# Computed maximum zone-centre phonon frequency without LO shift and density for a set of crystals of space group P4/mmm

Values of maximum zone-centre phonon frequency without LO shift and density are given for 6 crystals of space group P4/mmm. They were obtained from r2SCAN calculations run in VASP. The column of mean atomic mass is obtained directly from the composition.

| crystal | mean atomic mass (u) | max. phonon at Γ, no LO shift (cm⁻¹) | density (g/cm³) |
|---|---|---|---|
| FeSi2 | 37.34 | 561.50 | 5.070 |
| SrAuO2 | 79.15 | 549.27 | 8.663 |
| Al2NiRh | 53.89 | 411.08 | 7.144 |
| TiPbTeO2 | 82.93 | 345.81 | 7.430 |
| Al2Pt | 83.01 | 335.80 | 7.903 |
| Hg2Pt | 198.75 | 159.10 | 14.615 |

A higher density mostly goes with a higher mean atomic mass in these crystals. An exception is SrAuO2: its density is higher than that of TiPbTeO2 (8.663 g/cm³ against 7.430 g/cm³), yet its mean atomic mass is lower (79.15 u against 82.93 u). Although its atoms are heavier, TiPbTeO2 is less dense than SrAuO2. The reason is the volume per atom, which is 18.5 Å³ for TiPbTeO2 and 15.2 Å³ for SrAuO2. No crystal in the table exceeds Hg2Pt in density (14.615 g/cm³), and none falls below FeSi2 (5.070 g/cm³).